Table of work function and mean nearest-neighbour distance for single layers

Using the unnamed code with PBEsol, the work function and mean nearest-neighbour distance were calculated for 7 single layers. The table shows the results.

| crystal | work function (eV) | mean nearest-neighbour distance (Å) |
|---|---|---|
| Ta3MoS8 | 5.987 | 2.432 |
| TaSn2SeS5 | 5.715 | 2.483 |
| CoPd5Cl2 | 5.444 | 2.568 |
| CoPd5Br2 | 4.981 | 2.643 |
| CoPd5I2 | 4.319 | 2.678 |
| Hf3TiTe8 | 4.823 | 2.817 |
| ScTe3 | 5.046 | 2.821 |

A larger work function mostly goes with a smaller mean nearest-neighbour distance in this table. Against this tendency, ScTe3 has a larger work function than CoPd5I2 (5.046 eV against 4.319 eV) and still a larger mean nearest-neighbour distance (2.821 Å against 2.678 Å). Grouping the crystals helps here: the 3 that contain palladium have a mean work function of 4.915 eV, the rest a mean of 5.393 eV.